This table presents the band gaps of 7 crystals of space group Pbcn. The values were computed with RPBE using Quantum ESPRESSO 7.5. The crystal structures used in these calculations had previously been relaxed with PBEsol. Unlike the other columns, the mean atomic mass is determined by the formula alone and was not calculated.

```
crystal  mean atomic mass (u)  band gap (eV)
Al2O3                   20.39            5.7
Y2O3                    45.16            4.5
ZrO2                    41.07            3.9
Sc2O3                   27.58            3.7
Ga2O3                   37.49            2.7
In2O3                   55.53            1.1
Ta2C                   124.64            0.0
```

- Of all the entries, Al2O3 shows the largest band gap (5.7 eV) and Ta2C the smallest (0.0 eV).
- As a rule, those crystals whose band gap is larger have a mean atomic mass that is lower.
- An exception is Y2O3 compared with Sc2O3. Its band gap is larger: 4.5 eV versus 3.7 eV. Its mean atomic mass is higher: 45.16 u versus 27.58 u.
- In the series Al2O3 5.7 eV, Ga2O3 2.7 eV, In2O3 1.1 eV, where a single element is replaced by the next one down its group, the band gap decreases at every step.